## Substitution energy and gap between filled and empty levels across scandium-doped crystals that contain oxygen

This table covers 8 scandium-doped crystals that contain oxygen and gives substitution energy and gap between filled and empty levels for each. The values come from PBE calculations run in VASP.

```
crystal    crystal structure                      defect  substitution energy (eV)  gap between filled and empty levels (eV)
LuTaO4                  P2/c  Sc-doped, cell of 24 atoms                     0.687                                      4.23
HfSiO4              I4_1/amd  Sc-doped, cell of 36 atoms                     3.149                                      0.00
Li4TiO4                 Cmcm  Sc-doped, cell of 36 atoms                     2.869                                      0.00
LaYAl2O6                 R32  Sc-doped, cell of 40 atoms                     1.125                                      3.82
Y2O3                   P-3m1  Sc-doped, cell of 45 atoms                     0.389                                      4.10
YTaO4                   C2/c  Sc-doped, cell of 24 atoms                     1.026                                      3.88
AlGaAg2O4              P-3m1  Sc-doped, cell of 32 atoms                    −0.953                                      0.96
Sr2ZrTiO6               I4/m  Sc-doped, cell of 40 atoms                     1.710                                      0.00
```

The mean gap between filled and empty levels is 3.93 eV for the 3 crystals that contain yttrium, and 1.04 eV for the rest. Gap between filled and empty levels and substitution energy run in opposite directions, as a rule. A larger gap between filled and empty levels mostly comes with a lower substitution energy. Sc-doped LuTaO4 and Sc-doped AlGaAg2O4 go against this. Sc-doped LuTaO4 has the larger gap between filled and empty levels (4.23 eV against 0.96 eV) but the higher substitution energy (0.687 eV against −0.953 eV).